**Crystals of space group P-3m1: minimum direct gaps**

We calculated the minimum direct gaps of 12 crystals of space group P-3m1. The method was HSE06@PBE, and the program was GPAW. All calculations start from structures that PBEsol had already relaxed. The mean atomic mass is given for reference. It is obtained from the formula, not from the calculations.

| crystal | minimum direct gap (eV) | mean atomic mass (u) |
|---|---|---|
| CaCd2P2 | 1.69 | 65.37 |
| K4PdPtC4 | 2.12 | 50.59 |
| MoTe2O9 | 2.34 | 41.26 |
| SiC2 | 3.09 | 17.37 |
| CaMg2P2 | 3.26 | 30.13 |
| YIn2BiO6 | 3.70 | 62.35 |
| BaNa2S2 | 4.03 | 49.49 |
| Cs2NaBr3 | 5.21 | 88.09 |
| Cs2NaCl3 | 6.05 | 65.86 |
| Y2O3 | 6.37 | 45.16 |
| K2NaCl3 | 6.44 | 34.59 |
| Cs2NaF3 | 7.79 | 57.63 |

Mean atomic mass and minimum direct gap show no clear relation in this table. The minimum direct gap drops steadily along Cs2NaF3 7.79 eV, Cs2NaCl3 6.05 eV, Cs2NaBr3 5.21 eV. Only one element changes, moving down a single group.

The 5 crystals that contain sodium have a mean minimum direct gap of 5.90 eV. For the others, the mean is 3.22 eV. Of all crystals listed, Cs2NaF3 has the largest minimum direct gap (7.79 eV). CaCd2P2 has the smallest minimum direct gap (1.69 eV).